Below are net spin moment per atom and density of states near the Fermi level of 9 films with (100) faces. They come from optB88-vdW calculations run in SIESTA 5.4.2. The crystal structures were relaxed beforehand with PBEsol.

```
crystal         crystal structure                   film  net moment per atom (μB)  DOS within 0.2 eV of the Fermi level (states/eV per atom)
CoNiCu(100)                  Imm2                  4.9 Å                       0.8                                                        1.3
TiCrO4(100)                  Cmmm                  6.4 Å                       0.3                                                        0.4
ZrFe2Si2(100)              I4/mmm                  3.8 Å                       0.5                                                        0.9
CoRuSi2(100)                 P2_1                  9.1 Å                       0.0                                                        0.5
LaYFe2Si2(100)                  –  8 Å, Y at the surface                       0.4                                                        0.8
CoPd(100)                    Pmmn                  4.0 Å                       1.1                                                        1.3
CoPdGe(100)                P4/nmm                  8.9 Å                       0.2                                                        1.0
Co4NiPt2(100)                C2/m                 12.7 Å                       1.2                                                        1.2
Ti2V2CN(100)                 C2/m                 10.2 Å                       0.1                                                        0.8
```

The mean density of states near the Fermi level is 1.1 states/eV per atom among the 5 crystals that contain cobalt. It is 0.7 states/eV per atom among the others. The density of states near the Fermi level and the net spin moment per atom tend to rise together. CoPdGe(100) and LaYFe2Si2(100) go against the tendency. The density of states near the Fermi level is higher for CoPdGe(100), at 1.0 states/eV per atom against 0.8 states/eV per atom. Its net spin moment per atom is still smaller, at 0.2 μB against 0.4 μB.